Calculated surface energy, density of states near the Fermi level and net spin moment per atom for films with (100) faces

The table below lists the surface energy, density of states near the Fermi level and net spin moment per atom of 11 films with (100) faces, calculated with PBE in SIESTA 5.4.2.

```
crystal       crystal structure    film  surface energy (J/m²)  DOS within 0.2 eV of the Fermi level (states/eV per atom)  net moment per atom (μB)
TiVO4(100)                 Cmmm  13.0 Å                  0.308                                                        0.3                       0.2
TiTaO4(100)               I-4m2   3.9 Å                  0.620                                                        0.5                       0.1
LiLaVO4(100)             P4/nmm   3.8 Å                  0.797                                                        0.3                       0.1
CrMoO4(100)                Cmmm   6.5 Å                  0.929                                                        0.5                       0.4
VWO4(100)                  Cmmm  10.0 Å                  1.155                                                        0.4                       0.3
MoO2(100)              P4_2/mnm   4.7 Å                  1.266                                                        0.7                       0.4
MnGaNi2(100)             I4/mmm   5.7 Å                  2.034                                                        0.7                       1.1
VPt3(100)                I4/mmm   3.8 Å                  2.310                                                        1.2                       0.2
FeNi3(100)                 Pmmn   4.1 Å                  2.400                                                        1.3                       1.3
AlCo2Ni(100)             I4/mmm   3.6 Å                  2.415                                                        1.1                       0.9
FeNi2(100)               I4/mmm   5.0 Å                  2.718                                                        1.4                       1.4
```

The 6 crystals that contain oxygen have a mean density of states near the Fermi level of 0.5 states/eV per atom, while the remaining ones average 1.1 states/eV per atom. On the whole, the density of states near the Fermi level follows the surface energy. Where the surface energy is higher, the density of states near the Fermi level is usually higher too. Among the crystals that break the pattern are VWO4(100) and TiTaO4(100), where a higher surface energy for VWO4(100) (1.155 J/m² against 0.620 J/m²) goes with a lower density of states near the Fermi level (0.4 states/eV per atom against 0.5 states/eV per atom).